This entry records Poisson's ratio, shear modulus, lattice parameter a and transverse speed of sound of 7 crystals of space group P2_1 that contain sulfur. The values were calculated with MACE-MPA-0, using MACE.

| crystal | Poisson's ratio | shear modulus (GPa) | a (Å) | transverse speed of sound (km/s) |
|---|---|---|---|---|
| NaAgGeS3 | 0.37 | 9.7 | 7.2588 | 1.700 |
| Na5InSe2S2 | 0.32 | 9.3 | 7.0087 | 1.790 |
| MgCd2Se2S | 0.35 | 15.2 | 7.4136 | 1.864 |
| ZrHfTeSO2 | 0.38 | 28.7 | 5.8061 | 1.942 |
| Hf2TeSO2 | 0.36 | 36.5 | 5.8193 | 2.007 |
| Zr2TeSO2 | 0.37 | 32.5 | 5.8583 | 2.297 |
| SiGeS4 | 0.26 | 14.1 | 5.7575 | 2.364 |

The largest lattice parameter a was found for MgCd2Se2S, at 7.4136 Å. The smallest lattice parameter a was that of SiGeS4, at 5.7575 Å. A tendency showed between lattice parameter a and transverse speed of sound: as one rose, the other mostly fell. Zr2TeSO2 and ZrHfTeSO2 did not fit the tendency. Zr2TeSO2 had the larger lattice parameter a, 5.8583 Å against 5.8061 Å, and still the higher transverse speed of sound, 2.297 km/s against 1.942 km/s.